Calculated band gap on the k-point mesh and net spin moment per atom for crystals that contain oxygen

I ran 9 crystals that contain oxygen through VASP 6.6.1 at the PBE+U level. The table gives their band gap on the k-point mesh and net spin moment per atom. Zero stands for any gap under 0.1 eV. The mean atomic mass follows from the formula alone. The calculations don't give it.

| crystal | structure | mean atomic mass (u) | gap on the k-point mesh (eV) | net moment per atom (μB) |
|---|---|---|---|---|
| Cs3Mn2O4 | Fddd | 64 | 0.0 | 1.000 |
| FeGe2Pb2O7 | P-42_1m | 61 | 1.7 | 0.000 |
| V2Tl2FeO8 | P4bm | 53 | 0.6 | 0.308 |
| CrAg2GeO5 | P4/nmm | 47 | 0.0 | 0.224 |
| BaV2Zn2O8 | P-3m1 | 38 | 3.6 | 0.000 |
| Li2Ni2SbO6 | C222_1 | 32 | 0.7 | 0.273 |
| K6V6NiO14 | R-3 | 30 | 0.0 | 0.444 |
| Mg2Fe2OF6 | Fd-3m | 26 | 3.0 | 0.000 |
| LiFeSiO4 | Pnma | 22 | 2.8 | 0.000 |

The mean net spin moment per atom is 0.077 μB for the 4 crystals that contain iron. For all others it is 0.388 μB. There is a rough inverse trend. A larger net spin moment per atom mostly comes with a smaller band gap on the k-point mesh. V2Tl2FeO8 and CrAg2GeO5 go against this. V2Tl2FeO8 has the larger net spin moment per atom of the two (0.308 μB against 0.224 μB), but its band gap on the k-point mesh is larger: 0.6 eV against 0.0 eV.